**Molybdenum-doped crystals: change in volume per atom, substitution energy, distance to the site's neighbours and gap between filled and empty levels**

For 15 molybdenum-doped crystals, change in volume per atom, substitution energy, distance to the site's neighbours and gap between filled and empty levels were calculated with r2SCAN using the unnamed plane-wave code and are tabulated below.

| crystal | crystal structure | defect | change in volume (%) | substitution energy (eV) | mean distance to neighbours (Å) | gap between filled and empty levels (eV) |
|---|---|---|---|---|---|---|
| Ba4Ta2O9 | P6_3/m | Mo-doped, cell of 30 atoms | −0.7 | 3.98 | 1.866 | 0.54 |
| Ta3VO10 | Amm2 | Mo-doped, cell of 42 atoms | 1.9 | 2.58 | 1.867 | 0.72 |
| Ca2Nb2O7 | Fd-3m | Mo-doped, cell of 44 atoms | −0.3 | 3.35 | 1.953 | 0.36 |
| KNbO3 | Amm2 | Mo-doped, cell of 30 atoms | −2.1 | 3.20 | 1.955 | 0.00 |
| Nb2Cu3O8 | P-1 | Mo-doped, cell of 26 atoms | −0.7 | 2.38 | 1.963 | 0.00 |
| Y3TaO7 | Cmcm | Mo-doped, cell of 44 atoms | −0.3 | 3.96 | 1.965 | 0.74 |
| Ba2LaTaO6 | R-3 | Mo-doped, cell of 40 atoms | −0.5 | 4.10 | 1.982 | 0.34 |
| ScTaO4 | P2/c | Mo-doped, cell of 24 atoms | −0.5 | 4.17 | 1.986 | 0.51 |
| LaAlO3 | R-3c | Mo-doped, cell of 40 atoms | 3.0 | 4.86 | 2.054 | 1.94 |
| Cu2O | Pn-3m | Mo-doped, cell of 48 atoms | 1.3 | 1.78 | 2.093 | 0.27 |
| ZrO2 | P2_1/c | Mo-doped, cell of 24 atoms | −1.2 | 5.67 | 2.114 | 1.70 |
| TaNbN2 | Cmc2_1 | Mo-doped, cell of 32 atoms | −0.5 | 1.54 | 2.223 | 0.00 |
| ZnS | zinc blende | Mo-doped, cell of 32 atoms | 0.5 | 3.58 | 2.350 | 0.80 |
| GaP | zinc blende | Mo-doped, cell of 32 atoms | 0.3 | 2.42 | 2.351 | 0.00 |
| Cu3PSe4 | I-42m | Mo-doped, cell of 40 atoms | 0.8 | −0.50 | 2.396 | 0.18 |

The 4 crystals that contain niobium have a mean gap between filled and empty levels of 0.09 eV, the others one of 0.70 eV. Where the gap between filled and empty levels is larger, the substitution energy is mostly higher as well. Mo-doped Ta3VO10 is an exception: its gap between filled and empty levels is larger than that of Mo-doped Ba2LaTaO6 (0.72 eV against 0.34 eV), yet its substitution energy is lower (2.58 eV against 4.10 eV). All defects are neutral. Their energies are for atoms exchanged with the pure elements.